Results for point defects in crystals that contain vanadium: maximum atomic spin moment and density of states near the Fermi level

Below are calculated values for 9 point defects in crystals that contain vanadium. The table gives the maximum atomic spin moment and density of states near the Fermi level, computed with LDA in GPAW. These calculations start from structures relaxed with a different method, PBE+D3(BJ).

| crystal | crystal structure | defect | max. spin moment of an atom (μB) | DOS within 0.4 eV of the Fermi level (states/eV per atom) |
|---|---|---|---|---|
| TaVSe4 | P-6m2 | 25% Sb, −0.8% biaxial strain in the (0001) plane | 0.43 | 0.83 |
| VSbSe4 | P-6m2 | Mo-doped, cell of 24 atoms | 0.13 | 0.61 |
| VWSe4 | P-6m2 | Sc-doped, cell of 24 atoms | 0.71 | 0.59 |
| VWSe2S2 | P3m1 | 25% As | 0.36 | 0.58 |
| VMoS4 | P-6m2 | 6.25% As | 0.00 | 0.47 |
| VMoSe2S2 | P3m1 | 25% Bi | 0.33 | 0.41 |
| VW2MoS8 | P3m1 | 12.5% Sb | 0.05 | 0.33 |
| VWS4 | P-6m2 | 6.25% Br | 0.00 | 0.32 |
| VW3S8 | P-6m2 | 16.7% Bi | 0.01 | 0.30 |

Sc-doped VWSe4 and VWSe2S2 with 25% As have nearly the same density of states near the Fermi level, 0.59 states/eV per atom and 0.58 states/eV per atom. Their maximum atomic spin moments differ clearly, with 0.71 μB against 0.36 μB. Crystals with a higher density of states near the Fermi level mostly have a larger maximum atomic spin moment as well. Compare Mo-doped VSbSe4 with VWSe2S2 with 25% As. The density of states near the Fermi level is 0.61 states/eV per atom for Mo-doped VSbSe4 and 0.58 states/eV per atom for VWSe2S2 with 25% As. The maximum atomic spin moment is 0.13 μB for Mo-doped VSbSe4 and 0.36 μB for VWSe2S2 with 25% As, so it is smaller for the crystal with the higher density of states near the Fermi level. VMoS4 with 6.25% As and VW2MoS8 with 12.5% Sb form one more exception. The density of states near the Fermi level is higher for VMoS4 with 6.25% As (0.47 states/eV per atom) than for VW2MoS8 with 12.5% Sb (0.33 states/eV per atom). The maximum atomic spin moment, however, is smaller for VMoS4 with 6.25% As. It is 0.00 μB, compared with 0.05 μB for VW2MoS8 with 12.5% Sb.